Single layers: ionisation energy, band gap and electron affinity

For 12 single layers, the table gives the ionisation energy, band gap and electron affinity. These are calculated values, obtained with LDA in SIESTA. Structures were relaxed with rVV10 first, and the properties were then calculated on those fixed structures with a different method.

<table>
<tr><th>crystal</th><th>ionisation energy (eV)</th><th>band gap (eV)</th><th>electron affinity (eV)</th></tr>
<tr><td>Ge2SeS</td><td>5.0</td><td>1.405</td><td>3.6</td></tr>
<tr><td>WMoTe4</td><td>5.1</td><td>1.011</td><td>4.1</td></tr>
<tr><td>In2SiS3</td><td>5.1</td><td>2.263</td><td>2.9</td></tr>
<tr><td>PbAs2Te2Se2</td><td>5.3</td><td>0.620</td><td>4.6</td></tr>
<tr><td>Sb4Se3S3</td><td>5.5</td><td>0.732</td><td>4.7</td></tr>
<tr><td>GeSnSb4Se8</td><td>5.6</td><td>0.441</td><td>5.2</td></tr>
<tr><td>Bi4Se3S3</td><td>5.7</td><td>0.980</td><td>4.7</td></tr>
<tr><td>Cr2SiGeSe6</td><td>6.0</td><td>0.907</td><td>5.1</td></tr>
<tr><td>MoS2</td><td>6.2</td><td>1.549</td><td>4.6</td></tr>
<tr><td>Sc2Ge2Se5</td><td>6.3</td><td>1.051</td><td>5.2</td></tr>
<tr><td>GePbI2Br2</td><td>6.5</td><td>2.092</td><td>4.4</td></tr>
<tr><td>SnS2</td><td>6.9</td><td>1.337</td><td>5.6</td></tr>
</table>

There is a general tendency for a higher ionisation energy to go with a larger electron affinity. Do not expect it to hold for every pair. The trend does not hold for GePbI2Br2 compared with GeSnSb4Se8. Although GePbI2Br2 has the higher ionisation energy, 6.5 eV against 5.6 eV, its electron affinity of 4.4 eV is smaller than the 5.2 eV of GeSnSb4Se8.